Calculated density, mean nearest-neighbour distance and maximum atomic spin moment of crystals of space group P-3m1

The density, mean nearest-neighbour distance and maximum atomic spin moment of 10 crystals of space group P-3m1 appear in the table that follows. They come from calculations with PBEsol, carried out in GPAW 26.7.0. The mean atomic mass is simply worked out from the formula, and so stands apart from the calculated values.

```json
[
  {"crystal": "CoNi5O6", "density (g/cm³)": 7.052, "mean atomic mass (u)": 37.37, "mean nearest-neighbour distance (Å)": 2.061, "max. spin moment of an atom (μB)": 2.330},
  {"crystal": "Zr4NbCrN6", "density (g/cm³)": 7.530, "mean atomic mass (u)": 49.49, "mean nearest-neighbour distance (Å)": 2.201, "max. spin moment of an atom (μB)": 1.909},
  {"crystal": "AlFe2Co3", "density (g/cm³)": 7.789, "mean atomic mass (u)": 52.58, "mean nearest-neighbour distance (Å)": 2.430, "max. spin moment of an atom (μB)": 2.726},
  {"crystal": "TiTaCrN3", "density (g/cm³)": 9.440, "mean atomic mass (u)": 53.81, "mean nearest-neighbour distance (Å)": 2.096, "max. spin moment of an atom (μB)": 2.014},
  {"crystal": "CrFeAs2", "density (g/cm³)": 7.434, "mean atomic mass (u)": 64.42, "mean nearest-neighbour distance (Å)": 2.413, "max. spin moment of an atom (μB)": 2.217},
  {"crystal": "VCrSe2", "density (g/cm³)": 6.517, "mean atomic mass (u)": 65.22, "mean nearest-neighbour distance (Å)": 2.550, "max. spin moment of an atom (μB)": 2.816},
  {"crystal": "Mn3Zn2Au", "density (g/cm³)": 9.641, "mean atomic mass (u)": 82.09, "mean nearest-neighbour distance (Å)": 2.593, "max. spin moment of an atom (μB)": 3.343},
  {"crystal": "Mn3CrTe4", "density (g/cm³)": 7.269, "mean atomic mass (u)": 90.90, "mean nearest-neighbour distance (Å)": 2.754, "max. spin moment of an atom (μB)": 3.384},
  {"crystal": "MnZnTe2", "density (g/cm³)": 6.903, "mean atomic mass (u)": 93.88, "mean nearest-neighbour distance (Å)": 2.819, "max. spin moment of an atom (μB)": 3.845},
  {"crystal": "Co5AuSn6", "density (g/cm³)": 9.579, "mean atomic mass (u)": 100.32, "mean nearest-neighbour distance (Å)": 2.529, "max. spin moment of an atom (μB)": 0.842}
]
```

Crystals with a larger mean nearest-neighbour distance tend, on the whole, to have a higher mean atomic mass as well. This does not hold for every pair. Although the mean nearest-neighbour distance of Mn3Zn2Au (2.593 Å) is larger than that of Co5AuSn6 (2.529 Å), the mean atomic mass of Mn3Zn2Au is lower: 82.09 u against 100.32 u. The mean nearest-neighbour distance is largest for MnZnTe2 (2.819 Å) and smallest for CoNi5O6 (2.061 Å). Compare VCrSe2 and Co5AuSn6. Their mean nearest-neighbour distances are nearly equal (2.550 Å and 2.529 Å), whereas the mean atomic mass is 65.22 u for the one and 100.32 u for the other.